### Values of density of states near the Fermi level and maximum atomic spin moment in point defects in crystals that contain nickel

The density of states near the Fermi level and maximum atomic spin moment of 13 point defects in crystals that contain nickel are given in the table. All of them were obtained from calculations with PBEsol in SIESTA 5.4.2.

| crystal | crystal structure | defect | DOS within 0.4 eV of the Fermi level (states/eV per atom) | max. spin moment of an atom (μB) |
|---|---|---|---|---|
| Al5Co2NiCu2 | P4mm | 10% Si | 0.37 | 0.41 |
| AlNi | CsCl type | 12.5% Cr | 0.45 | 0.86 |
| Li2InNi | F-43m | 12.5% Co | 0.50 | 0.47 |
| FeCoNiPt | Pmmm | 25% Cu | 0.77 | 2.88 |
| Ni2B | I4/mcm | 25% Co | 0.79 | 0.45 |
| Fe6Co5Ni | Pmmm | 8.33% Cu | 0.81 | 2.74 |
| MnFe3Ni12 | P4/mmm | far pair of Co dopants, cell of 16 atoms | 0.88 | 2.98 |
| Fe4Ni7Pt5 | P-4m2 | 20% Ag | 0.89 | 3.10 |
| FeCo2Ni | I-4m2 | Co vacancy (site 1 of 2), cell of 31 atoms | 1.03 | 2.61 |
| Fe2Ni5Pt | Cmmm | 25% Ru | 1.05 | 3.05 |
| Co3Ni4Cu | P3m1 | 25% Pd | 1.10 | 1.78 |
| LaNi5 | P6/mmm | 25% K | 1.17 | 0.40 |
| NiCu | R-3m | 25% Au | 1.22 | 0.23 |

In this table the maximum atomic spin moment and the density of states near the Fermi level show no clear relation to each other.